We calculated the Fermi velocity and density of states near the Fermi level of 11 crystals of space group P3m1 with revTPSS as implemented in VASP, and the values are collected in the table. The geometries used here were taken from earlier relaxations with PBEsol. The mean atomic mass column was determined from the composition alone and did not depend on the calculations.

```
crystal	mean Fermi velocity (×10⁵ m/s)	DOS within 0.2 eV of the Fermi level (states/eV per atom)	mean atomic mass (u)
Si2GeC	5.797	0.25	35.20
Ni2PF	1.887	0.62	41.84
AlCo	2.443	0.88	42.96
AlCoCu2	3.712	0.68	53.25
Fe2CoNi	2.120	1.77	57.33
Co2NiPt	3.766	0.82	92.91
WMoC	6.630	0.46	97.27
CoNiPt	3.492	1.09	104.24
AlCoIr2	2.744	1.08	117.59
PdPtSnSb	7.198	0.44	135.49
PdPtBiSb	7.267	0.53	158.06
```

The Fermi velocity ranged from 1.887 ×10⁵ m/s for Ni2PF to 7.267 ×10⁵ m/s for PdPtBiSb. A tendency was seen for the density of states near the Fermi level to be lower in crystals with a higher Fermi velocity. An exception was CoNiPt, whose Fermi velocity of 3.492 ×10⁵ m/s exceeded the 1.887 ×10⁵ m/s of Ni2PF, while its density of states near the Fermi level of 1.09 states/eV per atom was higher than the 0.62 states/eV per atom of Ni2PF. A mean Fermi velocity of 3.046 ×10⁵ m/s was found for the 6 crystals that contain cobalt, against 5.756 ×10⁵ m/s for the others.